# Crystals with the zinc-blende structure: lattice parameter a, shear modulus and maximum zone-centre phonon frequency without LO shift

Calculations with PET-OMat-S in UPET 0.3.1 were carried out for 6 crystals with the zinc-blende structure. The table lists the resulting lattice parameter a, shear modulus and maximum zone-centre phonon frequency without LO shift.

| crystal | a (Å) | shear modulus (GPa) | max. phonon at Γ, no LO shift (cm⁻¹) |
|---|---|---|---|
| InSb | 6.634 | 16.37 | 161 |
| AgI | 6.628 | 5.27 | 89 |
| AlSb | 6.230 | 28.23 | 304 |
| GaSb | 6.216 | 30.09 | 212 |
| SiSn | 6.072 | 36.53 | 337 |
| TiC | 4.736 | 50.42 | 554 |

A higher shear modulus mostly went together with a higher maximum zone-centre phonon frequency without LO shift. The trend did not hold for GaSb compared with AlSb. Although GaSb had the higher shear modulus (30.09 GPa versus 28.23 GPa), its maximum zone-centre phonon frequency without LO shift (212 cm⁻¹) was lower than that of AlSb (304 cm⁻¹).